This table gives the bulk modulus, longitudinal speed of sound, Poisson's ratio and Young's modulus of 16 crystals that contain fluorine. The figures were calculated, using PBEsol within VASP 6.6.1.

| crystal | structure | bulk modulus (GPa) | longitudinal speed of sound (km/s) | Poisson's ratio | Young's modulus (GPa) |
|---|---|---|---|---|---|
| Rb4I3F | Pm-3m | 12.0 | 2.4 | 0.286 | 15.37 |
| Na2MnF6 | Fm-3m | 28.8 | 3.8 | 0.308 | 33.06 |
| Rb3KF4 | Pm-3m | 30.3 | 3.7 | 0.284 | 39.19 |
| CsSrF3 | cubic perovskite | 44.2 | 4.1 | 0.293 | 54.94 |
| NaF | rock salt | 50.0 | 5.8 | 0.235 | 79.66 |
| Ba2CdSe2F2 | P-4m2 | 50.1 | 3.8 | 0.287 | 63.94 |
| Na3LiF4 | Pm-3m | 53.7 | 6.1 | 0.232 | 86.39 |
| BaF2 | fluorite | 62.5 | 4.4 | 0.318 | 68.33 |
| Mg4H5F3 | Imm2 | 66.0 | 7.4 | 0.258 | 95.96 |
| SrPbF4 | P4/mmm | 75.4 | 4.3 | 0.331 | 76.37 |
| CaF2 | Pnma | 79.8 | 5.9 | 0.320 | 86.09 |
| SrCaF4 | P4/mmm | 79.9 | 5.8 | 0.299 | 96.12 |
| KCoF3 | cubic perovskite | 84.8 | 5.7 | 0.333 | 85.13 |
| GdCN2F | Cmcm | 85.7 | 5.0 | 0.260 | 123.49 |
| TiF2 | fluorite | 124.7 | 6.9 | 0.290 | 157.39 |
| LuOF | R-3m | 155.5 | 5.1 | 0.306 | 181.05 |

The highest Young's modulus in the table belongs to LuOF, at 181.05 GPa, and the lowest to Rb4I3F, at 15.37 GPa. There is a tendency, rather than a strict rule, for a higher bulk modulus to accompany a higher Young's modulus. One case running against this is SrPbF4, whose bulk modulus (75.4 GPa) exceeds that of Na3LiF4 (53.7 GPa) while its Young's modulus (76.37 GPa) is lower than that of Na3LiF4 (86.39 GPa).